Calculated volume per atom and band gap for crystals of space group F-43m

Below are volume per atom and band gap of 14 crystals of space group F-43m. None of the values is measured. They were computed in VASP 6.6.1 with PW91. The formula determines the mean atomic mass. No calculation was involved.

| crystal | mean atomic mass (u) | volume per atom (Å³) | band gap (eV) |
|---|---|---|---|
| BaSrZrSnO6 | 53.09 | 14.5 | 3.955 |
| Si5GeN8 | 23.22 | 8.7 | 3.479 |
| Mg2SeS | 39.91 | 24.9 | 2.709 |
| SrCaOsH6 | 36.00 | 11.5 | 2.534 |
| Hf5GeN8 | 76.94 | 12.8 | 0.724 |
| PtTeS | 118.25 | 25.9 | 0.654 |
| TaMnAlCo | 80.45 | 13.1 | 0.155 |
| CaLiZn2 | 44.44 | 19.3 | 0.000 |
| NiCuAgSn | 87.20 | 15.5 | 0.000 |
| CaLiSn2 | 71.11 | 26.6 | 0.000 |
| TaTeS | 113.54 | 25.1 | 0.000 |
| MoTeS | 85.20 | 22.9 | 0.000 |
| CaLiPb2 | 115.35 | 29.0 | 0.000 |
| VMnCr4O8 | 31.56 | 10.8 | 0.000 |

CaLiPb2 has the largest volume per atom in the table: 29.0 Å³. Si5GeN8 has the smallest: 8.7 Å³. The mean atomic mass and the volume per atom tend to rise together. Crystals with a higher mean atomic mass mostly have a larger volume per atom. Compare TaMnAlCo with Mg2SeS. The mean atomic mass of TaMnAlCo is higher, at 80.45 u against 39.91 u. The volume per atom of TaMnAlCo is smaller, at 13.1 Å³ against 24.9 Å³. This breaks the trend. The 4 crystals that contain sulfur have a mean volume per atom of 24.7 Å³. The others average 16.2 Å³.